# A table of Young's modulus and bulk modulus for crystals that contain silver

The table below lists the Young's modulus and bulk modulus of 9 crystals that contain silver, calculated with PET-OMAD-S in UPET 0.3.1. Unlike the other columns, the mean atomic mass comes from the chemical formula, not from the calculations.

```
crystal,Young's modulus (GPa),mean atomic mass (u),bulk modulus (GPa)
LiTa2AgTe6 (C2/m),65.28,124.2,52.9
LaAg2 (cubic Laves),40.50,118.2,70.6
Mg4Tl3Ag (Im-3m),33.49,102.3,44.8
YAgO2 (P6_3/mmc),119.28,57.2,113.8
CuAg (R-3m),112.56,85.7,131.9
Hf4ZnAl2Ga4Ag (P-1),185.97,101.7,119.0
Na4Ag4TeSe2S (I4mm),40.99,70.1,37.1
Ag5Pt3 (R-3m),143.30,140.6,165.5
NbAg3Te3S (R3m),31.96,103.9,25.0
```

The Young's modulus ranges from 31.96 GPa for NbAg3Te3S up to 185.97 GPa for Hf4ZnAl2Ga4Ag. Where the Young's modulus is higher, the bulk modulus is usually higher too.

LaAg2 and LiTa2AgTe6 break the rule: LiTa2AgTe6 has a higher Young's modulus (65.28 GPa against 40.50 GPa) and still a lower bulk modulus (52.9 GPa against 70.6 GPa). The 3 crystals that contain tellurium have a mean Young's modulus of 46.08 GPa, the others one of 105.85 GPa.